Here, 13 crystals that contain nitrogen are listed with their minimum optical phonon frequency, longitudinal speed of sound, shear modulus and Debye temperature. Each value was computed with PET-OMat-S in UPET.

```
crystal     structure  min. optical phonon at Γ (cm⁻¹)  longitudinal speed of sound (km/s)  shear modulus (GPa)  elastic Debye temperature (K)
Zr3BiN           Cmcm                             62.5                                4.41                   43                          279.1
Si3Pb3N8          P-6                           −156.5                                4.93                   51                          374.9
Ga5AsN4           R3m                             57.8                                5.97                   63                          456.9
Al2InP2N        I-4m2                             81.5                                6.34                   44                          433.1
Hf2Ti2NbN5       I4mm                             74.3                                6.75                  127                          549.9
HfTaNb2N4        Pmm2                            133.3                                6.85                  161                          563.0
HfTi2VN4         P2/m                            −65.2                                7.58                  146                          660.6
Ta2Nb3N5           C2                            187.0                                7.65                  221                          673.0
ScAl3Ga4N8         Pm                            109.7                                8.01                   94                          660.4
YScN2            C2/m                            107.4                                8.12                  126                          692.5
CrMoCN           P3m1                            169.8                                8.55                  196                          788.7
Si2Ge3SnN8       Imm2                            174.2                                8.58                  160                          790.5
NbVN2        P6_3/mmc                            126.0                                9.28                  227                          860.5
```

In most cases, a higher longitudinal speed of sound goes with a higher Debye temperature. The trend does not hold for Al2InP2N and Ga5AsN4. Al2InP2N has a longitudinal speed of sound of 6.34 km/s, while Ga5AsN4 has 5.97 km/s. However, Al2InP2N has a Debye temperature of 433.1 K, which is lower than the 456.9 K of Ga5AsN4. The table spans values of the Debye temperature from 279.1 K to 860.5 K. The top value is found for NbVN2. The bottom value is found for Zr3BiN. We wrote imaginary phonon frequencies as negative numbers in the table. Any negative value therefore shows an instability. The structure is then not stable in this form. Calculations of this kind do not show whether all of these crystals can be made. Some of them exist only on paper.